Point defects in crystals that contain sodium: defect formation energy and maximum gap near the Fermi level

The following table collects defect formation energy and maximum gap near the Fermi level for 11 point defects in crystals that contain sodium. These are calculated values, obtained with PBE using Quantum ESPRESSO.

<table>
<tr><th>crystal</th><th>crystal structure</th><th>defect</th><th>defect formation energy (eV)</th><th>max. gap near the Fermi level (eV)</th></tr>
<tr><td>Na3BrCl2</td><td>P-6m2</td><td>Cl-on-Br antisite, cell of 24 atoms</td><td>-0.39</td><td>4.01</td></tr>
<tr><td>KNaLi2Se2</td><td>P4mm</td><td>Na-on-K antisite, cell of 24 atoms</td><td>0.15</td><td>2.09</td></tr>
<tr><td>NaCuSe</td><td>Cmme</td><td>Se interstitial, +0.8% biaxial strain in the (110) plane, cell of 25 atoms</td><td>1.28</td><td>0.55</td></tr>
<tr><td>NaHO</td><td>P2_1/m</td><td>O interstitial, cell of 25 atoms</td><td>2.06</td><td>2.63</td></tr>
<tr><td>K2NaCl3</td><td>P-3m1</td><td>K interstitial, −1.2% biaxial strain in the (0001) plane, cell of 25 atoms</td><td>2.16</td><td>4.95</td></tr>
<tr><td>NaCrSe2</td><td>R-3m</td><td>Cr vacancy, cell of 27 atoms</td><td>2.89</td><td>0.58</td></tr>
<tr><td>NaSbO3</td><td>Fd-3m</td><td>Na vacancy, cell of 39 atoms</td><td>3.97</td><td>1.45</td></tr>
<tr><td>NaCl</td><td>rock salt</td><td>Cu interstitial, cell of 33 atoms</td><td>4.02</td><td>2.42</td></tr>
<tr><td>NaLiTa2O6</td><td>R3</td><td>Li vacancy, cell of 39 atoms</td><td>4.66</td><td>3.16</td></tr>
<tr><td>Na3CaYSe4</td><td>P-43m</td><td>Y vacancy, cell of 35 atoms</td><td>7.62</td><td>2.52</td></tr>
<tr><td>Na2SO4</td><td>Fddd</td><td>S vacancy, cell of 27 atoms</td><td>13.44</td><td>2.05</td></tr>
</table>

Of all the crystals listed, the K interstitial in K2NaCl3 has the largest maximum gap near the Fermi level, at 4.95 eV. The smallest maximum gap near the Fermi level belongs to the Se interstitial in NaCuSe, at 0.55 eV. No clear connection between the defect formation energy and the maximum gap near the Fermi level can be seen among the crystals listed. Here we consider neutral defects only, and the energies assume that atoms are exchanged with the pure elements.